# Results for point defects in crystals that contain oxygen: substitution energy and change in volume per atom

The substitution energy and change in volume per atom shown here for 12 point defects in crystals that contain oxygen come from PET-OMat-S+D3(BJ) calculations run in UPET.

| crystal | crystal structure | defect | substitution energy (eV) | change in volume (%) |
|---|---|---|---|---|
| ZrHf3O8 | Amm2 | Si-doped, cell of 24 atoms | 2.94 | -2.5 |
| K2CaC2O6 | R-3m | Sr-doped, cell of 44 atoms | -1.21 | -2.3 |
| BiIO | P4/nmm | Ti-doped, cell of 24 atoms | -2.14 | -2.2 |
| YIO | P4/nmm | S-doped, cell of 24 atoms | 1.44 | -1.8 |
| Mg2HfGeO6 | R3 | Al-doped, cell of 40 atoms | 3.22 | -1.3 |
| Ba3HfTi2O9 | Pmm2 | Sr-doped, cell of 30 atoms | -0.11 | -1.3 |
| LuYO3 | P3m1 | Zr-doped, cell of 30 atoms | 1.31 | -1.3 |
| MgZnSiGeO6 | R3 | Ga-doped, cell of 40 atoms | 3.59 | -0.6 |
| LaAuO2 | P6_3/mmc | Hg-doped, cell of 32 atoms | 8.93 | -0.6 |
| PbTiO3 | P4mm | Ba-doped, cell of 30 atoms | -3.97 | 0.0 |
| ScZnInO4 | R3m | Ga-doped, cell of 28 atoms | -0.33 | 0.4 |
| Sr2Ti3O8 | C2/m | Ta-doped, cell of 26 atoms | 0.82 | 1.6 |

For this set, the change in volume per atom and the substitution energy look largely unrelated. Hg-doped LaAuO2 comes out on top for substitution energy with 8.93 eV, while Ba-doped PbTiO3 sits at the bottom with -3.97 eV.